Crystals that contain selenium: calculated band gaps

We calculated the band gaps of 17 crystals that contain selenium at the GLLB-SC level with GPAW. The values are listed in the table below. The structures employed here were taken from earlier relaxations performed with PBE+D3(BJ). We note that the mean atomic mass follows from the composition and was not computed.

```
crystal,structure,mean atomic mass (u),band gap (eV)
MoSeS,P-6m2,68.99,0.95
Pt2Sn2SeS7,P3m1,77.58,0.95
Hf3SeS5,P31m,86.08,1.61
Zr2HfSe6,C2/m,92.75,0.69
InSe,P6_3/mmc,96.90,0.97
W2Mo2TeSe6S,P3m1,99.42,0.45
MoTeSe,C2/m,100.84,1.01
W4Se5S3,Cm,102.20,1.34
W2Mo2TeSe7,P3m1,103.33,1.00
BiSbSe2Br2,P2_1/m,108.08,2.19
W3MoTe2Se6,P3m1,114.71,0.97
Sb2Te2Se,R3m,115.54,0.34
Sb2Te2Se,Pm,115.54,0.23
BiSbSe2I2,P2_1/m,123.75,2.31
Bi2Sb2Te4SeS,Cm,128.29,0.69
Bi4TeSe5,C2/m,135.84,0.74
Bi2Te2Se,R3m,150.43,0.85
```

We find no consistent trend linking the mean atomic mass to the band gap among the entries listed. Of the crystals listed, 9 contain tellurium. Their band gap averages 0.70 eV, whereas the remaining crystals average 1.38 eV.